We calculated the band gaps of 7 crystals of two elements. The method was LDA. The calculations ran in FLEUR. Before these calculations, all structures were relaxed with r2SCAN+D3(BJ). Note the difference between the columns. The mean atomic mass follows from the formula, not from the calculations.

```
crystal           band gap (eV)  mean atomic mass (u)
HCl (I4mm)                 4.87                    18
CdBr2 (R-3m)               2.47                    91
InS (P6_3/mmc)             0.61                    73
ZrSe2 (P4_2/nmc)           0.35                    83
SiP (R-3m)                 0.32                    30
Bi2Se3 (R-3m)              0.22                   131
MoN (WC type)              0.00                    55
```

Sort the crystals by band gap. The mean atomic mass then follows no clear trend.

Measured band gaps are usually larger than those calculated with LDA.